Computed maximum zone-centre phonon frequency without LO shift, minimum optical phonon frequency and volume per atom for a set of crystals of three elements

For 11 crystals of three elements, the maximum zone-centre phonon frequency without LO shift, minimum optical phonon frequency and volume per atom were computed with PBEsol using VASP, and the results are collected in the following table.

| crystal | structure | max. phonon at Γ, no LO shift (cm⁻¹) | min. optical phonon at Γ (cm⁻¹) | volume per atom (Å³) |
|---|---|---|---|---|
| ScNbC2 | P4/mmm | 617.59 | 222 | 11.4 |
| TiNb2C3 | P-3m1 | 642.27 | 135 | 10.7 |
| Al2PN | Pmc2_1 | 665.00 | 130 | 14.7 |
| GaAl3N4 | P3m1 | 806.42 | 130 | 10.7 |
| AlCuRu2 | Pmm2 | 354.64 | 98 | 13.1 |
| KZn2Ga | F-43m | 204.06 | 73 | 20.7 |
| Na2Cd3Se4 | P-43m | 264.11 | 48 | 27.8 |
| In4AsP3 | R3m | 324.04 | 40 | 26.1 |
| Hg6SeS5 | P3m1 | 280.28 | 17 | 26.1 |
| SrZn2Ge2 | I4/mmm | 230.12 | -48 | 19.9 |
| InFeO3 | cubic perovskite | 621.29 | -103 | 10.5 |

In general, the volume per atom is smaller where the maximum zone-centre phonon frequency without LO shift is higher. This does not hold for In4AsP3 compared with SrZn2Ge2. With a higher maximum zone-centre phonon frequency without LO shift, 324.04 cm⁻¹ versus 230.12 cm⁻¹, In4AsP3 nonetheless has a larger volume per atom, 26.1 Å³ versus 19.9 Å³. The smallest volume per atom was calculated for InFeO3, 10.5 Å³, whereas Na2Cd3Se4 reaches the largest volume per atom in the set, 27.8 Å³. A negative entry in the phonon frequency table is to be read as an imaginary frequency, which shows that the structure is unstable in this form.